### Calculated volume per atom and static permittivity for crystals that contain hydrogen

With LDA in Quantum ESPRESSO, the volume per atom and static permittivity were calculated for 10 crystals that contain hydrogen. The results are listed in the table.

```
crystal	volume per atom (Å³)	static relative permittivity
BaHI (P4/nmm)	26.441	9.31
CsSrH3 (cubic perovskite)	21.039	19.93
BaHF (half-Heusler)	18.935	8.75
KNaH2 (P4/mmm)	17.073	56.67
SrHF (half-Heusler)	15.238	7.69
CaHF (half-Heusler)	12.426	8.17
KHF2 (I4/mcm)	12.070	5.18
H4NF (P6_3mc)	9.561	3.84
MgHF (half-Heusler)	9.209	10.54
LiHO (P4/nmm)	7.954	9.58
```

No clear tendency links the volume per atom to the static permittivity in these data. Averaged over the 6 crystals that contain fluorine, the static permittivity is 7.36. Averaged over the others, it is 23.87. No steady rise or fall in static permittivity is found down the group: MgHF 10.54, CaHF 8.17, SrHF 7.69, BaHF 8.75. Only one element is changed.